# Comparing films that contain hafnium by mean nearest-neighbour distance, work function, surface energy and density of states near the Fermi level

The table below lists the mean nearest-neighbour distance, work function, surface energy and density of states near the Fermi level of 8 films that contain hafnium, all calculated with r2SCAN in the unnamed code.

| crystal | crystal structure | film | mean nearest-neighbour distance (Å) | work function (eV) | surface energy (J/m²) | DOS within 0.2 eV of the Fermi level (states/eV per atom) |
|---|---|---|---|---|---|---|
| HfVO4(010) | Cmmm | 13.2 Å | 1.921 | 5.343 | 0.8 | 0.154 |
| ZrHfTiN3(11-20) | P3m1 | 6.3 Å | 2.058 | 3.133 | 2.9 | 0.486 |
| HfN(001) | rock salt | 6.8 Å | 2.198 | 2.123 | 1.6 | 0.303 |
| HfC(110) | rock salt | 4.9 Å | 2.261 | 3.657 | 4.0 | 0.419 |
| HfCr2(10-10) | P6_3/mmc | 4.3 Å | 2.402 | 3.558 | 2.8 | 1.255 |
| HfP(11-20) | P6_3/mmc | 7.3 Å | 2.507 | 4.013 | 1.8 | 0.516 |
| HfTiSi4(110) | F222 | 8.4 Å | 2.513 | 4.099 | 2.2 | 0.544 |
| Hf2CuPt(110) | P4/mmm | 9.4 Å | 2.706 | 4.087 | 1.7 | 0.866 |

Here mean nearest-neighbour distance and density of states near the Fermi level go hand in hand. Where the mean nearest-neighbour distance is larger, the density of states near the Fermi level is usually higher too. HfTiSi4(110) and HfCr2(10-10) go against this trend. HfTiSi4(110) has the larger mean nearest-neighbour distance (2.513 Å against 2.402 Å), yet its density of states near the Fermi level is lower, at 0.544 states/eV per atom against 1.255 states/eV per atom. No crystal in the table exceeds the density of states near the Fermi level of HfCr2(10-10), at 1.255 states/eV per atom, and none falls below that of HfVO4(010), at 0.154 states/eV per atom.